# Band gaps of crystals that contain strontium

In this exercise we look at 8 crystals that contain strontium. Their band gaps were calculated with WC, using Elk, and are listed in the table. Before these calculations, the structures had been relaxed with another method, PBEsol. One column is not a calculated result: the mean atomic mass, which is fixed by the formula.

\begin{tabular}{lrr}
\hline
crystal & band gap (eV) & mean atomic mass (u) \\
\hline
SrTiO3 (cubic perovskite) & 1.84 & 36.7 \\
SrZrO3 (cubic perovskite) & 3.30 & 45.4 \\
Sr2H2BrCl (P4mm) & 3.69 & 48.8 \\
SrHfO3 (cubic perovskite) & 3.73 & 62.8 \\
Sr2Si (antifluorite) & 0.25 & 67.8 \\
KSr2AsI2 (P-6m2) & 0.98 & 90.5 \\
SrTl (CsCl type) & 0.00 & 146.0 \\
SrCdHg2 (Heusler) & 0.00 & 150.3 \\
\hline
\end{tabular}

- For SrTiO3 1.84 eV, SrZrO3 3.30 eV, SrHfO3 3.73 eV, where a single element moves down its group, the band gap rises every time.
- In most cases, a crystal with a larger band gap has a lower mean atomic mass.
- Compare SrHfO3 with SrTiO3. The band gap of SrHfO3 is larger (3.73 eV against 1.84 eV), while its mean atomic mass is higher (62.8 u against 36.7 u).
- The 3 crystals that contain oxygen have a mean band gap of 2.96 eV. For the others, the mean is 0.98 eV.